A table of crystals of space group F-43m: volume per atom, band gap and Fermi velocity

What follows is a set of 6 crystals of space group F-43m, with the volume per atom, band gap and Fermi velocity of each worked out by calculation with PBE+rVV10L in VASP 6.6.1.

| crystal | volume per atom (Å³) | band gap (eV) | mean Fermi velocity (×10⁵ m/s) |
|---|---|---|---|
| TiCoNiRu | 12.827 | 0.000 | 1.55 |
| CoNiCuRu | 12.135 | 0.000 | 1.59 |
| TaCoNiRu | 13.513 | 0.000 | 1.62 |
| HfCoNiRu | 14.091 | 0.000 | 1.91 |
| ZrVMnOs | 14.787 | 0.000 | 3.72 |
| HfVMnOs | 14.600 | 0.000 | 3.79 |

ZrVMnOs has the largest volume per atom in the table, 14.787 Å³, and CoNiCuRu the smallest volume per atom, 12.135 Å³. A larger volume per atom tends to go with a higher Fermi velocity in this table. One pair that breaks the pattern is TiCoNiRu and CoNiCuRu. Although TiCoNiRu has a larger volume per atom (12.827 Å³, compared with 12.135 Å³ for CoNiCuRu), its Fermi velocity is lower (1.55 ×10⁵ m/s, compared with 1.59 ×10⁵ m/s).